The table that follows reports the volume per atom, density, basal-plane lattice thermal conductivity at 300 K and formation energy of 14 crystals that contain nitrogen, each calculated with PET-OMat-S in UPET.

| crystal | structure | volume per atom (Å³) | density (g/cm³) | basal-plane lattice thermal conductivity at 300 K (W/(m K)) | formation energy (eV/atom) |
|---|---|---|---|---|---|
| In3P2N | I-4m2 | 22.5 | 5.163 | 29 | −0.037 |
| Al2InP2N | I-4m2 | 18.2 | 3.724 | 17 | −0.478 |
| InN | wurtzite | 16.1 | 6.649 | 107 | 0.032 |
| GaInN2 | R3m | 13.9 | 6.343 | 67 | −0.167 |
| Al2In3N5 | R3m | 13.8 | 5.630 | 53 | −0.443 |
| GaInN2 | P-4m2 | 13.8 | 6.388 | 98 | −0.193 |
| ScAlGa2N4 | P-42m | 12.2 | 4.548 | 58 | −0.963 |
| MgGeN2 | I-42d | 12.1 | 4.293 | 52 | −0.608 |
| Al2Ga3N5 | R3m | 11.3 | 4.892 | 129 | −0.883 |
| ScAl5N6 | P-4m2 | 11.3 | 3.238 | 129 | −1.437 |
| ScAl2InN4 | R3m | 10.3 | 5.414 | 8 | −0.934 |
| InBN2 | I-42d | 9.8 | 6.499 | 20 | −0.283 |
| Al2GaBN4 | I-4 | 9.6 | 4.128 | 60 | −0.999 |
| Al2GaN3 | I4/mmm | 8.9 | 5.178 | 23 | −0.843 |

The data give no clear sign that the volume per atom depends on the basal-plane lattice thermal conductivity at 300 K in this set.

The calculations do not establish that every crystal listed here can be made, and a few of them exist only on paper.